Using LAMMPS 22 Jul 2025 at the EAM level, the mean nearest-neighbour distance and surface energy were worked out for 13 films with (010) faces that contain copper, as the table shows.

```
crystal	crystal structure	film	mean nearest-neighbour distance (Å)	surface energy (J/m²)
Al4Cu(010)	Immm	7.7 Å	2.60	1.09
Al3Cu(010)	C2/m	7.0 Å	2.69	1.27
CoCuAg2(010)	C2/m	8.0 Å	2.59	1.28
NiCu3(010)	C2/m	5.0 Å	2.50	2.46
Co3NiCu(010)	Imm2	3.5 Å	2.49	1.97
Al7Cu(010)	Cmmm	11.5 Å	2.64	1.05
CuAu(010)	C2/m	5.5 Å	2.58	1.44
Al2Cu(010)	Cmcm	5.8 Å	2.63	1.33
Co9Cu(010)	Amm2	12.5 Å	2.48	2.31
NiCu2(010)	Immm	14.1 Å	2.50	2.45
TiCu2Mo(010)	Pmn2_1	9.6 Å	2.58	1.35
NiCu4Ag(010)	Cm	5.5 Å	2.53	1.45
NiCu5(010)	C2/m	3.6 Å	2.51	1.64
```

Crystals with a larger mean nearest-neighbour distance mostly had a lower surface energy. One exception was NiCu3(010) compared with Co9Cu(010). Its mean nearest-neighbour distance was larger, at 2.50 Å versus 2.48 Å, but its surface energy, at 2.46 J/m², was higher than the 2.31 J/m² of Co9Cu(010). For the 4 crystals that contain aluminium, the average surface energy was 1.19 J/m². The remaining crystals averaged 1.82 J/m².